### Results for crystals of space group Pmm2: minimum optical phonon frequency and formation energy

The table below gives the minimum optical phonon frequency and formation energy of 10 crystals of space group Pmm2, all calculated with SevenNet-0 in SevenNet.

| crystal | min. optical phonon at Γ (cm⁻¹) | formation energy (eV/atom) |
|---|---|---|
| NaLaZr2O6 | 48.2 | -3.13 |
| Sr2NbBiO6 | -84.7 | -2.38 |
| LaTaSn2O6 | -181.1 | -2.27 |
| HfNbPb2O6 | -38.1 | -2.26 |
| ZrTiGe2O6 | -188.8 | -2.23 |
| CaMgAsI | 40.7 | -0.94 |
| Mg3Cd3SeS5 | 45.4 | -0.92 |
| HfVMo2N4 | -111.0 | -0.78 |
| La2Ga2SbAsP2 | -47.3 | -0.50 |
| AlGa3Sb2P2 | 46.9 | -0.26 |

As far as this table goes, knowing the formation energy of a crystal tells you little about its minimum optical phonon frequency. NaLaZr2O6 has the highest minimum optical phonon frequency in the table, at 48.2 cm⁻¹, and ZrTiGe2O6 the lowest, at -188.8 cm⁻¹. The negative entries in the phonon table are imaginary frequencies written as negative numbers. Wherever one appears, the structure isn't stable in this form. Calculations of this kind can't tell us whether all of these crystals can actually be made, and some of them exist only on paper.